**Formation energy and effective hole mass computed for crystals of space group Cm that contain arsenic**

The formation energy and effective hole mass given below for 13 crystals of space group Cm that contain arsenic come from calculations with r2SCAN in VASP.

| crystal | formation energy (eV/atom) | hole mass (mₑ) |
|---|---|---|
| GaSb4As5 | -0.0454 | 0.403 |
| Al6GaAs6N | -0.6180 | 0.349 |
| AlB3As2N2 | -0.2640 | 0.342 |
| Al7Sb4As3 | -0.3875 | 0.324 |
| Al5GaAs3P2N | -0.5927 | 0.305 |
| Al6SbAs2P3 | -0.5900 | 0.305 |
| B2SbAs | 0.1832 | 0.278 |
| AlGa4SbAs4 | -0.4278 | 0.261 |
| ScAl2B5As8 | -0.0482 | 0.234 |
| Al3Ga2InAs5P | -0.5304 | 0.217 |
| AlGa3InAs3P2 | -0.4865 | 0.195 |
| In5AsP4 | -0.3732 | 0.154 |
| AlGa4Sb2As3 | -0.3664 | 0.115 |

Within this table, the effective hole mass and the formation energy show no clear relation to each other. The formation energy is highest for B2SbAs (0.1832 eV/atom) and lowest for Al6GaAs6N (-0.6180 eV/atom). Averaged over the 3 crystals that contain boron, the formation energy is -0.0430 eV/atom, whereas the remaining crystals average -0.4418 eV/atom.